Calculated effective electron mass and band gap of crystals that contain cadmium

The table lists the calculated effective electron mass and band gap of 9 crystals that contain cadmium, obtained with WC in FLEUR. Prior to these calculations, the structures were relaxed with PBEsol.

```
crystal,electron mass (mₑ),band gap (eV)
Cd2TeSe (P-4m2),0.043,0.4
ZnCd2Te2Se (I-4m2),0.054,0.5
ZnCdSeS (R3m),0.097,1.0
CdS (wurtzite),0.117,1.1
CdPb3Te4 (R-3m),0.130,0.3
RbCdBr3 (cubic perovskite),0.149,0.7
ZnCdGe2O6 (R3),0.207,1.9
Be5CdSe6 (P3m1),0.325,1.4
RbKCd2F6 (Fm-3m),0.436,3.0
```

The crystals with a larger effective electron mass mostly also have a larger band gap. One exception is CdPb3Te4, whose effective electron mass (0.130 mₑ) is larger than that of ZnCd2Te2Se (0.054 mₑ) while its band gap (0.3 eV) is smaller than that of ZnCd2Te2Se (0.5 eV).

RbKCd2F6 has the largest effective electron mass in the table (0.436 mₑ), and Cd2TeSe has the smallest effective electron mass (0.043 mₑ). For the 3 crystals that contain tellurium, the mean effective electron mass is 0.076 mₑ, compared with 0.222 mₑ for the rest.

The calculations leave open whether all of these crystals can be made, and some of them exist only on paper.